For 6 crystals that contain selenium, the band gap and effective electron mass were calculated in GPAW at the PBEsol level and are listed in the table. Mean atomic masses come directly from the formulas, not from the calculations.

```
crystal    structure  band gap (eV)  electron mass (mₑ)  mean atomic mass (u)
AlGaSeS2          Cm           1.05               0.574                 47.96
Na3AsSe3       P2_13           1.97               1.805                 54.40
MgZn3Se4          Cm           1.45               0.114                 67.04
ZnCd3SeS3         Cm           0.95               0.110                 72.22
Cd8Se7S           Pm           0.55               0.060                 92.76
BaTeSe            Cc           0.37               0.127                114.63
```

Across the table the band gap ranges from 0.37 eV for BaTeSe to 1.97 eV for Na3AsSe3. Crystals with a larger band gap mostly have a lower mean atomic mass. An exception appears with Na3AsSe3, whose band gap of 1.97 eV exceeds that of AlGaSeS2 (1.05 eV). Its mean atomic mass, 54.40 u, is nevertheless higher than that of AlGaSeS2, 47.96 u.